Crystals of space group Pm-3m compared by mean nearest-neighbour distance and density of states near the Fermi level

The table collects PBE+rVV10L results from VASP 6.6.1 for the mean nearest-neighbour distance and density of states near the Fermi level of 9 crystals of space group Pm-3m. Only the mean atomic mass derives from the formula itself, not from the calculations.

| crystal | mean atomic mass (u) | mean nearest-neighbour distance (Å) | DOS within 0.2 eV of the Fermi level (states/eV per atom) |
|---|---|---|---|
| Bi | 209 | 3.26 | 0.6 |
| As | 75 | 2.72 | 0.4 |
| Ge | 73 | 2.71 | 0.5 |
| ZrRu3C | 81 | 2.21 | 0.3 |
| Ti3InN4 | 39 | 2.19 | 0.5 |
| InNi3N | 61 | 2.09 | 0.4 |
| CdNi3N | 60 | 2.08 | 0.7 |
| ZnNi3N | 51 | 2.03 | 0.7 |
| Mn3RhN | 56 | 2.03 | 1.4 |

The mean nearest-neighbour distance and the mean atomic mass follow a common tendency, with a larger mean nearest-neighbour distance generally going with a higher mean atomic mass. Compared with CdNi3N, Ti3InN4 has a larger mean nearest-neighbour distance (2.19 Å against 2.08 Å) but a lower mean atomic mass (39 u against 60 u), contrary to the trend.